## Table of band gaps for crystals that contain titanium

For 9 crystals that contain titanium, I calculated the band gaps with HSE06 in the unnamed plane-wave code. The results are in the table below. The crystal structures had been relaxed beforehand with PBEsol. Unlike the other columns, the mean atomic mass is taken from the formula rather than from the calculations.

| crystal | structure | band gap (eV) | mean atomic mass (u) |
|---|---|---|---|
| TiC3O8 | C2 | 4.3 | 17.7 |
| CaTiO3 | cubic perovskite | 3.4 | 27.2 |
| K2TiMoO6 | Amm2 | 1.7 | 31.8 |
| BaSrTi2O6 | R3m | 3.6 | 41.7 |
| La3Ti2FeO9 | P4/mmm | 0.0 | 47.5 |
| ZrHf2TiO8 | C222 | 4.6 | 52.0 |
| Ti5In2CoN2 | I4/mmm | 0.0 | 55.6 |
| TiNiGe | half-Heusler | 0.9 | 59.7 |
| ZrTiPb2O6 | Fm-3m | 3.9 | 64.9 |

There is no evident connection between the band gap and the mean atomic mass among these crystals.